The table below lists the calculated lattice parameter a, formation energy and density of 9 crystals with the rock-salt structure. All values were obtained with SevenNet-0 in SevenNet.

| crystal | a (Å) | formation energy (eV/atom) | density (g/cm³) |
|---|---|---|---|
| VSi | 4.902 | −0.03 | 4.46 |
| TiSi | 5.101 | −0.48 | 3.80 |
| TaGe | 5.180 | −0.14 | 12.12 |
| NiI | 5.390 | 0.35 | 7.87 |
| SmS | 5.669 | −2.04 | 6.65 |
| GdP | 5.726 | −1.63 | 6.66 |
| InTe | 6.305 | −0.31 | 6.42 |
| TbBi | 6.361 | −0.89 | 9.49 |
| BaSe | 6.654 | −2.11 | 4.88 |

There is a broad tendency for the formation energy to be lower in crystals whose lattice parameter a is larger. The trend does not hold for NiI and TiSi. Although the lattice parameter a of NiI, 5.390 Å, is larger than that of TiSi, 5.101 Å, its formation energy is higher, at 0.35 eV/atom against −0.48 eV/atom. Of all the entries, BaSe reaches the largest lattice parameter a, 6.654 Å, whereas VSi shows the smallest, 4.902 Å.